Calculated values of distance to the site's neighbours, maximum gap near the Fermi level and maximum atomic spin moment for 13 point defects in crystals that contain selenium are given below. All runs used r2SCAN in VASP.

| crystal | crystal structure | defect | mean distance to neighbours (Å) | max. gap near the Fermi level (eV) | max. spin moment of an atom (μB) |
|---|---|---|---|---|---|
| Al2Se3 | R3 | As-doped, cell of 40 atoms | 2.48 | 1.7 | 0.075 |
| MgZnSe2 | P3m1 | As-doped, cell of 36 atoms | 2.49 | 1.9 | 0.214 |
| K2CdSe2O6 | R-3m | Bi-doped, cell of 44 atoms | 2.00 | 3.6 | 0.219 |
| Cd2TeSe | R3m | Sb-doped, cell of 28 atoms | 2.82 | 0.4 | 0.229 |
| Na3AsSe3 | R3c | Sn-doped, cell of 28 atoms | 2.58 | 1.0 | 0.232 |
| GaSe | – | As-doped, sheet, cell of 36 atoms | 2.40 | 1.6 | 0.243 |
| Mg2CdSe2S | Cmc2_1 | 25% As | 2.62 | 1.4 | 0.330 |
| Mg3TeSeS | Imm2 | As-doped, cell of 30 atoms | 2.64 | 1.8 | 0.338 |
| Na2MgSe2 | Ibam | As-doped, cell of 30 atoms | 2.97 | 1.6 | 0.339 |
| ZrSe2 | P2_1/c | 12.5% Ta | 2.69 | 0.3 | 0.604 |
| MoSeS | – | 12.5% Cl, sheet | 2.58 | 1.0 | 0.687 |
| Cu2ZnSnSe4 | I-4 | Mo-doped, cell of 32 atoms | 2.43 | 0.3 | 1.662 |
| MgMnCr4Se8 | F-43m | Cd-doped, cell of 28 atoms | 2.75 | 0.4 | 4.302 |

Crystals with a larger maximum atomic spin moment mostly had a smaller maximum gap near the Fermi level. One case ran the other way: As-doped Na2MgSe2, with the larger maximum atomic spin moment (0.339 μB against 0.229 μB for Sb-doped Cd2TeSe), had a maximum gap near the Fermi level of 1.6 eV, larger than the 0.4 eV of Sb-doped Cd2TeSe. Cd-doped MgMnCr4Se8 came out with the largest maximum atomic spin moment (4.302 μB), while As-doped Al2Se3 had the smallest maximum atomic spin moment (0.075 μB).